Computed distance to the site's neighbours and change in volume per atom of selected point defects in crystals that contain aluminium

Calculations with PBE in VASP supplied the distance to the site's neighbours and change in volume per atom shown below for 9 point defects in crystals that contain aluminium.

| crystal | crystal structure | defect | mean distance to neighbours (Å) | change in volume (%) |
|---|---|---|---|---|
| Al2PN | P3m1 | 5.56% Cd | 2.2212 | 0.66 |
| AlIn3P2N2 | Cmm2 | 8.33% Hg | 2.4728 | 0.00 |
| Ta3AlC2 | P6_3/mmc | 25% Fe | 2.8779 | −1.12 |
| AlCo | CsCl type | 6.25% Ru | 2.5054 | 1.17 |
| Ga3AlN4 | Cmmm | 12.5% C | 2.1176 | 1.64 |
| Al2HgS4 | spinel | Tl-doped, cell of 28 atoms | 2.6362 | 1.92 |
| AlGa2N3 | P3m1 | 16.7% C | 2.0232 | 1.59 |
| TaAlPb2O6 | P4/mmm | W-doped, cell of 40 atoms | 1.9663 | −0.47 |
| Ta3Al5 | Pmmm | 16.7% Zr, +1.2% biaxial strain in the (010) plane | 2.9021 | 1.20 |

The values give no sign of a systematic link between the change in volume per atom and the distance to the site's neighbours. The change in volume per atom is largest for Tl-doped Al2HgS4 and smallest for Ta3AlC2 with 25% Fe, the two values being 1.92 % and −1.12 %.